# Comparing net spin moment per atom and work function in films that contain manganese

We calculated the net spin moment per atom and work function of 10 films that contain manganese with AM05, using SIESTA 5.4.2. The results are shown in the table below. Before these calculations, the crystal structures had been relaxed with PBEsol.

```
crystal             crystal structure                    film  net moment per atom (μB)  work function (eV)
LaMnSi(100)                    P4/nmm                  10.0 Å                     0.571                 2.4
Ba2Mn2Se2OF2(100)              I4/mmm                   8.5 Å                     0.911                 2.5
Mn2AsP(010)                    Pmc2_1                   5.9 Å                     0.970                 3.4
MnNiTe2(11-20)                   R-3m                   5.7 Å                     0.891                 3.8
MnInNi2(110)                  Heusler                   4.2 Å                     1.118                 4.2
MnFeTe2(10-10)                  P-3m1                   7.0 Å                     1.259                 4.3
MnCo(001)                           –  8 Å, Mn at the surface                     2.076                 4.6
MnAs(001)                        Pnma                  11.9 Å                     1.007                 4.6
MnCoNiPt(110)                       –  8 Å, Mn at the surface                     1.556                 4.7
MnFeCo2Ni2Pt2(110)                  –  8 Å, Fe at the surface                     1.460                 4.9
```

As a rule, crystals with a larger work function also have a larger net spin moment per atom, though the rule does not hold in every case. MnFeCo2Ni2Pt2(110) does not follow this pattern. Its work function of 4.9 eV is larger than the 4.6 eV of MnCo(001), yet its net spin moment per atom, 1.460 μB, is smaller than that of MnCo(001) (2.076 μB). The work function spans a range from 2.4 eV for LaMnSi(100) up to 4.9 eV for MnFeCo2Ni2Pt2(110). These are the smallest and largest values in the table.